### Density and volume per atom of crystals that contain sulfur

This table lists the density and volume per atom of 13 crystals that contain sulfur. The values were calculated with PBEsol in Quantum ESPRESSO. The mean atomic mass is not a calculated result. It follows directly from the chemical formula.

| crystal | density (g/cm³) | mean atomic mass (u) | volume per atom (Å³) |
|---|---|---|---|
| Cd2TeS (R3m) | 5.44 | 96.12 | 29.3 |
| Zn5Hg2Te6S (R3m) | 6.35 | 108.98 | 28.5 |
| Cd4TeSeS2 (P-4m2) | 5.36 | 90.04 | 27.9 |
| ZnCd2SeS2 (I-4m2) | 5.03 | 72.22 | 23.8 |
| ZnHgSeS (R3m) | 6.58 | 94.25 | 23.8 |
| CaSnS2 (R-3m) | 3.94 | 55.73 | 23.5 |
| MgPbS2 (P4/mmm) | 5.53 | 73.91 | 22.2 |
| LiSbS2 (Pmmm) | 3.64 | 48.21 | 22.0 |
| KLiNb2S6 (R32) | 3.44 | 42.42 | 20.5 |
| VCu3SeS3 (R3m) | 4.50 | 52.09 | 19.2 |
| TiCu4S4 (I-42m) | 4.78 | 47.81 | 16.6 |
| Zn2SO (P4/mmm) | 5.77 | 44.70 | 12.9 |
| Al4CSN2 (I-42m) | 2.96 | 22.50 | 12.6 |

The table spans values of the volume per atom from 12.6 Å³ to 29.3 Å³. The top value is found for Cd2TeS. The bottom value is found for Al4CSN2. The mean atomic mass and the volume per atom seem to rise together. There may be exceptions to this. One exception can be seen when TiCu4S4 is compared with KLiNb2S6. TiCu4S4 has the higher mean atomic mass, 47.81 u against 42.42 u. But its volume per atom is smaller, 16.6 Å³ against 20.5 Å³. Of the crystals in the table, 3 contain tellurium. Their mean volume per atom is 28.6 Å³. The mean volume per atom of all others is 19.7 Å³. Not every crystal here has been made. Some exist only on paper. The calculations do not tell us which ones can be made.